**Computed volume per atom, formation energy, density and density of states at the Fermi level for a set of crystals that contain boron**

In what follows, 6 crystals that contain boron are compared by their volume per atom, formation energy, density and density of states at the Fermi level, all calculated with LDA in CP2K 2026.2.

| crystal | volume per atom (Å³) | formation energy (eV/atom) | density (g/cm³) | DOS at the Fermi level (states/eV per atom) |
|---|---|---|---|---|
| TiB2 (P6/mmm) | 8.16 | -1.165 | 4.72 | 0.1 |
| AlB2 (P6/mmm) | 8.21 | -0.065 | 3.28 | 0.1 |
| MgB2 (P6/mmm) | 9.36 | -0.051 | 2.71 | 0.2 |
| ScBP2 (P3m1) | 15.34 | -0.279 | 3.19 | 0.6 |
| ScBAs2 (P3m1) | 17.30 | -0.089 | 4.93 | 0.6 |
| ScBSb2 (P3m1) | 21.95 | 0.175 | 5.66 | 0.8 |

The 3 crystals that contain scandium have a mean density of states at the Fermi level of 0.7 states/eV per atom, the others one of 0.1 states/eV per atom. Crystals with a larger volume per atom mostly have a higher density of states at the Fermi level as well.